### Point defects in crystals that contain fluorine, maximum gap near the Fermi level and maximum atomic spin moment

Listed below are maximum gap near the Fermi level and maximum atomic spin moment of 10 point defects in crystals that contain fluorine. All values were calculated with LDA using SIESTA. Before these calculations, all structures had been relaxed with PBEsol.

```
crystal,crystal structure,defect,max. gap near the Fermi level (eV),max. spin moment of an atom (μB)
NaPF6,R-3,"Na vacancy, cell of 31 atoms",7.2,0.1
MgF2,P4_2/mnm,"S-doped, −1% biaxial strain in the (001) plane, cell of 24 atoms",3.6,0.8
MnNiF4,Cmmm,"Cu-doped, cell of 24 atoms",0.5,4.4
CsKAs2F12,P-1,25% Si,4.9,0.2
LiF,rock salt,"F vacancy, cell of 53 atoms",6.1,0.1
CdPtF6,R-3,"Cd vacancy, cell of 31 atoms",1.6,0.3
PbF2,R-3m,"S-doped, −3% biaxial strain in the (111) plane, cell of 24 atoms",2.9,0.5
Rb2KAlF6,Fm-3m,"Hg-doped, cell of 40 atoms",3.4,0.5
CaZnF4,Cmmm,"Ag-doped, cell of 24 atoms",3.3,0.5
BaSrLi2F6,P4/mmm,12.5% Cd,4.7,0.3
```

Maximum atomic spin moment and maximum gap near the Fermi level tend to move in opposite directions in this table. An exception is S-doped MgF2. Its maximum atomic spin moment, 0.8 μB, is larger than that of the Cd vacancy in CdPtF6, 0.3 μB, but its maximum gap near the Fermi level, 3.6 eV, is larger than the 1.6 eV of the Cd vacancy in CdPtF6.